For 9 crystals of space group I-42m, the band gaps were calculated with HSE06, using VASP. The results are given in the following table. Structural relaxation had been carried out separately, with LDA, prior to these calculations. The mean atomic mass required no calculation of the crystal and was obtained from the formula alone.

```json
[
  {"crystal": "BaCaHf2O6", "mean atomic mass (u)": 63.04, "band gap (eV)": 5.8},
  {"crystal": "Au2HgSiTe4", "mean atomic mass (u)": 141.63, "band gap (eV)": 0.0},
  {"crystal": "In4As3P", "mean atomic mass (u)": 89.38, "band gap (eV)": 0.9},
  {"crystal": "Li3PS4", "mean atomic mass (u)": 22.50, "band gap (eV)": 4.0},
  {"crystal": "Li3PSe4", "mean atomic mass (u)": 45.96, "band gap (eV)": 2.9},
  {"crystal": "BaCaTi2O6", "mean atomic mass (u)": 36.91, "band gap (eV)": 3.5},
  {"crystal": "CaTi2PbO6", "mean atomic mass (u)": 43.90, "band gap (eV)": 3.0},
  {"crystal": "SrCaTi2O6", "mean atomic mass (u)": 31.94, "band gap (eV)": 3.8},
  {"crystal": "Ag2HgSiTe4", "mean atomic mass (u)": 119.35, "band gap (eV)": 0.7}
]
```

The mean atomic mass and the band gap tended to move in opposite directions: where the mean atomic mass was higher, the band gap was usually smaller. This did not hold for BaCaHf2O6 and BaCaTi2O6. The mean atomic mass of BaCaHf2O6, 63.04 u, exceeded that of BaCaTi2O6, 36.91 u, but the band gap of BaCaHf2O6 was larger, at 5.8 eV against 3.5 eV.